This table gives the band gap and electron affinity of 12 films with (001) faces as calculated with r2SCAN in GPAW 26.7.0.

| crystal | crystal structure | film | band gap (eV) | electron affinity (eV) |
|---|---|---|---|---|
| GeO2(001) | P4_12_12 | 7.2 Å | 2.82 | 5.5 |
| SiGeO4(001) | P2_1 | 14.1 Å | 3.57 | 4.8 |
| Si(001) | Ia-3 | 13.3 Å, H-capped | 0.29 | 4.1 |
| SiO2(001) | P4_12_12 | 7.1 Å | 4.33 | 4.0 |
| HfSnO4(001) | P2_1/c | 5.3 Å | 3.14 | 4.0 |
| InI(001) | Cmcm | 11.7 Å | 2.05 | 3.4 |
| Ge(001) | diamond | 8.5 Å, H-capped | 1.60 | 3.4 |
| InCl(001) | Cmcm | 15.8 Å | 1.80 | 3.3 |
| PbSe(001) | rock salt | 6.2 Å | 1.65 | 2.9 |
| LiH(001) | rock salt | 10.1 Å | 2.88 | 1.4 |
| C(001) | Ia-3 | 4.5 Å, H-capped | 3.27 | 0.8 |
| NaF(001) | rock salt | 11.4 Å | 6.62 | 0.6 |

Of all crystals in the table, GeO2(001) has the largest electron affinity, at 5.5 eV, and NaF(001) the smallest, at 0.6 eV. Between the electron affinity and the band gap, no consistent trend can be seen here. The 4 crystals that contain oxygen have a mean electron affinity of 4.6 eV, the others one of 2.5 eV.